For 13 crystals that contain cobalt, the formation energy, density and mean nearest-neighbour distance were obtained from r2SCAN calculations carried out with VASP 6.6.1, and the results are collected in the following table.

\begin{tabular}{lrrr}
\hline
crystal & formation energy (eV/atom) & density (g/cm³) & mean nearest-neighbour distance (Å) \\
\hline
CoHO2 (Cmcm) & -1.2187 & 5.1 & 1.553 \\
MgCo6P4 (P-6m2) & -0.5616 & 6.8 & 2.252 \\
CoNi2Si6 (Immm) & -0.4174 & 5.0 & 2.300 \\
Co3NiSi4 (R3) & -0.4866 & 6.8 & 2.303 \\
CoNiSi3Ge (R3m) & -0.3045 & 5.8 & 2.311 \\
CoPdSi (P6\_3/mmc) & -0.2921 & 8.8 & 2.411 \\
Al4Co2Ni (Cm) & -0.4492 & 5.5 & 2.420 \\
TaCoSi (half-Heusler) & -0.6216 & 10.2 & 2.422 \\
MnAlCo2 (P4\_2/mmc) & -0.3463 & 7.3 & 2.453 \\
Fe2CoGe (F-43m) & -0.1183 & 8.8 & 2.465 \\
Ta3CoPd2Ge3 (Amm2) & -0.3185 & 12.6 & 2.482 \\
Mn4Co8PbSb3 (Pm-3m) & -0.1210 & 9.7 & 2.570 \\
TaCo2Ru (P4/mmm) & -0.1042 & 13.1 & 2.618 \\
\hline
\end{tabular}

Of all the entries, TaCo2Ru shows the largest mean nearest-neighbour distance (2.618 Å) and CoHO2 the smallest (1.553 Å). A larger mean nearest-neighbour distance is usually accompanied by a higher density in this table. Not every crystal fits. Al4Co2Ni has a larger mean nearest-neighbour distance than MgCo6P4 (2.420 Å against 2.252 Å), but a lower density (5.5 g/cm³ against 6.8 g/cm³). A similar mean nearest-neighbour distance does not imply a similar density: MnAlCo2 and Ta3CoPd2Ge3 have mean nearest-neighbour distances of 2.453 Å and 2.482 Å but densities of 7.3 g/cm³ and 12.6 g/cm³.